Calculations with PBE in VASP 6.6.1 were carried out for 10 point defects in crystals that contain silicon. The table gives the resulting substitution energy and density of states near the Fermi level.

```
crystal     crystal structure                                                               defect  substitution energy (eV)  DOS within 0.4 eV of the Fermi level (states/eV per atom)
PtSi                     Pnma                                           Au-doped, cell of 32 atoms                      1.82                                                        0.3
W3MoSi8                  Cmmm                                           As-doped, cell of 36 atoms                      1.24                                                        0.2
Si2GeSn                   R3m                                            C-doped, cell of 28 atoms                      0.99                                                        0.1
PdPtSi           half-Heusler                                           Ni-doped, cell of 24 atoms                      0.33                                                        0.4
Zr2HfTiSi4                 Pm                                           Sc-doped, cell of 32 atoms                      0.28                                                        0.4
CuPdSi2Ge2                R3m                                           Sb-doped, cell of 24 atoms                      0.21                                                        0.4
SiGeSn2                   R3m                                           Sb-doped, cell of 28 atoms                      0.10                                                        0.2
TiSi2                    Fddd  As-doped, +2.4% biaxial strain in the (001) plane, cell of 36 atoms                     -0.10                                                        0.4
Si4Ge3C                  Amm2                                           Bi-doped, cell of 32 atoms                     -0.43                                                        0.1
WSiGe                    I4mm                                           Mo-doped, cell of 27 atoms                     -0.57                                                        0.2
```

No clear relation between the substitution energy and the density of states near the Fermi level is apparent in this table.

Only neutral defects are considered, and the pure elements serve as the reservoir for the atoms exchanged.